## Maximum atomic spin moment and band gap on the k-point mesh across crystals that contain oxygen

We calculate the maximum atomic spin moment and band gap on the k-point mesh of 7 crystals that contain oxygen with PBE+U, running VASP 6.6.1, and collect the results in this table. Gaps under 0.1 eV are given as zero. We derive the mean atomic mass from the chemical formula, not from the calculations.

| crystal | structure | mean atomic mass (u) | max. spin moment of an atom (μB) | gap on the k-point mesh (eV) |
|---|---|---|---|---|
| V2Cd4O7 | Cmce | 51.04 | 1.87 | 0.0 |
| Co4SiO7 | P6_3 | 31.32 | 2.67 | 0.0 |
| BaNb5VO16 | Amm2 | 39.51 | 0.00 | 0.9 |
| Sr2Cr2CdO7 | C2/c | 41.97 | 1.99 | 1.8 |
| VZn2O4 | Imma | 35.10 | 1.01 | 1.8 |
| KV2FeO7 | P2/c | 28.07 | 4.28 | 2.2 |
| CsV2InO7 | P2/c | 41.96 | 0.00 | 2.5 |

We see no clear link between the band gap on the k-point mesh and the mean atomic mass across this table.